### Table of crystals of three elements with densities

Below are 10 crystals of three elements. Their densities were calculated with PBE. The program was VASP. The mean atomic mass comes from the formula alone. No calculation was needed for it.

```
crystal,mean atomic mass (u),density (g/cm³)
KNbO2 (Immm),41.00,2.32
Si4PI (P6/mmm),45.04,1.84
Al5BAs6 (P31m),49.60,3.79
CdCoCl4 (P-6m2),52.19,3.61
Mg2NiSe3 (Cc),57.37,4.93
Al3Ga2As5 (P1),59.50,4.18
PtSi4Ge (F-43m),63.34,6.58
AlTl2O4 (Pm),71.39,7.08
PbTeS4 (P-3m1),77.17,4.71
Ge2BiO2 (P4mm),77.25,6.83
```

- No crystal in the table has a density above that of AlTl2O4, which is 7.08 g/cm³. No crystal has one below that of Si4PI, which is 1.84 g/cm³.
- The density and the mean atomic mass tend to rise together. There may be exceptions.
- The tendency does not hold for PtSi4Ge and PbTeS4. The density of PtSi4Ge is 6.58 g/cm³, that of PbTeS4 is 4.71 g/cm³. The mean atomic mass of PtSi4Ge is 63.34 u, that of PbTeS4 is 77.17 u, so it is lower for PtSi4Ge.
- PbTeS4 has the heavier atoms. Still, it is the less dense of the two. Its atoms take up more room, 27.23 Å³ per atom against 15.98 Å³ for PtSi4Ge. Density is mean atomic mass over volume per atom, so this explains the result.